Listed below are 19 films that contain sulfur together with their minimum direct gap, electron affinity and ionisation energy. All values were calculated with HISS using the unnamed code. All structures had been relaxed beforehand, with HSE06.

```
crystal            crystal structure    film  minimum direct gap (eV)  electron affinity (eV)  ionisation energy (eV)
Pb7Se2S5(010)                   C2/m   8.5 Å                     1.21                   3.707                   4.921
SrS3(010)                       Aea2   4.0 Å                     3.08                   2.518                   5.596
Bi2SO2(001)                     Pnnm   7.6 Å                     2.83                   2.911                   5.673
InAg2BS4(100)                    I-4  11.1 Å                     2.91                   3.268                   5.970
Ag2GeTeS2(100)                  Imm2   6.2 Å                     1.90                   4.393                   6.080
Sc2TeS2(010)                    Immm   7.6 Å                     2.48                   3.698                   6.097
BaTiS4(001)                     C2/c  11.1 Å                     2.83                   3.488                   6.136
GaAg2BS4(100)                    I-4   5.5 Å                     3.14                   3.199                   6.214
Cd3Hg2SeS4(100)                I-4m2   4.2 Å                     2.62                   3.671                   6.292
Ga2In2Te5S(010)                   Cm   4.2 Å                     2.32                   4.079                   6.361
CdHg2Se2S(100)                Cmc2_1  19.2 Å                     1.51                   4.864                   6.376
BeAg2SnS4(100)                   I-4  11.3 Å                     2.92                   3.468                   6.392
Cu2SiS3(110)                  Cmc2_1  16.3 Å                     3.41                   3.458                   6.416
Ag3AsS4(100)                  Pmn2_1   3.9 Å                     3.23                   3.263                   6.474
ZnAlPS(11-20)                    R3m  13.4 Å                     3.14                   3.715                   6.640
Cd2SeS(110)                    I-42d   8.4 Å                     2.81                   3.949                   6.756
Zn2Cd2SeS3(11-20)                R3m   6.0 Å                     3.27                   3.497                   6.770
Mg2CdSeS2(100)                Cmc2_1   6.2 Å                     4.11                   2.946                   7.053
AlAgHg2S4(100)                 I-42m  11.5 Å                     2.76                   4.739                   7.447
```

In general, the minimum direct gap is smaller where the electron affinity is larger. This does not hold for every pair. Zn2Cd2SeS3(11-20) has a larger electron affinity than Bi2SO2(001) (3.497 eV against 2.911 eV), but a larger minimum direct gap (3.27 eV against 2.83 eV).